A table of Fermi velocity and density of states near the Fermi level for crystals of three elements

We calculated the Fermi velocity and density of states near the Fermi level for 12 crystals of three elements and collected the results in the table below. The method was WC+SOC, and the program was FLEUR MaX-R8.1. All structures had been relaxed with PBEsol before we ran the calculations described here. Unlike the other columns, the mean atomic mass needed no calculation. We worked it out from the formula.

<table>
<tr><th>crystal</th><th>mean atomic mass (u)</th><th>mean Fermi velocity (×10⁵ m/s)</th><th>DOS within 0.2 eV of the Fermi level (states/eV per atom)</th></tr>
<tr><td>TiNbMo2 (Heusler)</td><td>83.17</td><td>5.1</td><td>1.09</td></tr>
<tr><td>PtRhRu2 (I4/mmm)</td><td>125.03</td><td>4.6</td><td>1.21</td></tr>
<tr><td>ZrTaC2 (R-3m)</td><td>74.05</td><td>7.2</td><td>0.29</td></tr>
<tr><td>TiTaC2 (R-3m)</td><td>63.21</td><td>6.7</td><td>0.30</td></tr>
<tr><td>TaMoC2 (P4/mmm)</td><td>75.23</td><td>7.0</td><td>0.45</td></tr>
<tr><td>ZrTaC2 (P4/mmm)</td><td>74.05</td><td>7.3</td><td>0.29</td></tr>
<tr><td>In2AsP (R-3m)</td><td>83.88</td><td>6.9</td><td>0.53</td></tr>
<tr><td>PtRhIr2 (I4/mmm)</td><td>170.61</td><td>4.0</td><td>1.24</td></tr>
<tr><td>TaNbC2 (P4/mmm)</td><td>74.47</td><td>8.6</td><td>0.33</td></tr>
<tr><td>TaSiC2 (R-3m)</td><td>58.26</td><td>6.6</td><td>0.27</td></tr>
<tr><td>Cu2PtRh (I4/mmm)</td><td>106.27</td><td>2.4</td><td>1.43</td></tr>
<tr><td>TaVC2 (P4/mmm)</td><td>63.98</td><td>5.3</td><td>0.49</td></tr>
</table>

Looking down the density of states near the Fermi level column, we found the largest value for Cu2PtRh (1.43 states/eV per atom) and the smallest for TaSiC2 (0.27 states/eV per atom). When we sorted the crystals by density of states near the Fermi level, the mean atomic mass mostly rose along with it: where the density of states near the Fermi level was higher, the mean atomic mass was usually higher too. Not all crystals followed this. Compared with TaNbC2, TaVC2 had a higher density of states near the Fermi level, 0.49 states/eV per atom against 0.33 states/eV per atom, and still a lower mean atomic mass, 63.98 u against 74.47 u. Averaged over the 3 crystals that contain platinum, the density of states near the Fermi level was 1.29 states/eV per atom. Averaged over the others, it was 0.45 states/eV per atom.